### Calculated lattice parameter a, degree of spin polarisation near the Fermi level and density for crystals of space group Fm-3m that contain oxygen

We used GPAW 26.7.0 with PBEsol to calculate the lattice parameter a, degree of spin polarisation near the Fermi level and density of 7 crystals of space group Fm-3m that contain oxygen. The table shows what came out.

| crystal | a (Å) | degree of spin polarisation (%) | density (g/cm³) |
|---|---|---|---|
| Mg2TaFeO6 | 7.577 | 97.1 | 5.8 |
| Ba2FeMoO6 | 8.036 | 100.0 | 6.7 |
| Ba2CaOsO6 | 8.317 | 62.2 | 6.9 |
| Sr2CuWO6 | 7.895 | 90.8 | 7.0 |
| Sr2CoWO6 | 7.861 | 97.5 | 7.0 |
| Ba2WMoO6 | 8.051 | 9.7 | 8.3 |
| ReWPb2O6 | 7.939 | 2.5 | 11.7 |

In general, the density goes down as the degree of spin polarisation near the Fermi level goes up, although not in every case. Sr2CoWO6 and Ba2CaOsO6 depart from this pattern. The degree of spin polarisation near the Fermi level is higher for Sr2CoWO6 (97.5 %) than for Ba2CaOsO6 (62.2 %), yet the density of Sr2CoWO6, at 7.0 g/cm³, is higher than the 6.9 g/cm³ found for Ba2CaOsO6. For the 4 crystals in the table that contain tungsten, the mean degree of spin polarisation near the Fermi level comes to 50.1 %. For all the others it is 86.4 %.